## Results for crystals that contain magnesium: density of states near the Fermi level and net spin moment per atom

Using Quantum ESPRESSO 7.5, PBE calculations were carried out for 6 crystals that contain magnesium. The table holds their calculated density of states near the Fermi level and net spin moment per atom. Before these calculations, the structures were relaxed with PBEsol. Mean atomic masses were taken from the chemical formulas, not from the calculations.

| crystal | structure | mean atomic mass (u) | DOS within 0.2 eV of the Fermi level (states/eV per atom) | net moment per atom (μB) |
|---|---|---|---|---|
| Mg3CuS4 | P-6m2 | 33.1 | 0.7 | 0.000 |
| Mg4VN4 | P-43m | 22.7 | 0.3 | 0.111 |
| MgCuF4 | Cmmm | 27.3 | 0.5 | 0.167 |
| Ca2MgOsO6 | Fm-3m | 39.1 | 0.3 | 0.192 |
| Sr2MgOsO6 | Fm-3m | 48.6 | 0.4 | 0.197 |
| MgVAs | Fmm2 | 50.1 | 1.0 | 0.291 |

Crystals with a larger net spin moment per atom mostly had a higher mean atomic mass as well. Against this, Mg4VN4 had a larger net spin moment per atom than Mg3CuS4 (0.111 μB and 0.000 μB), while its mean atomic mass was lower (22.7 u and 33.1 u). The net spin moment per atom was largest for MgVAs, with 0.291 μB, and smallest for Mg3CuS4, with 0.000 μB.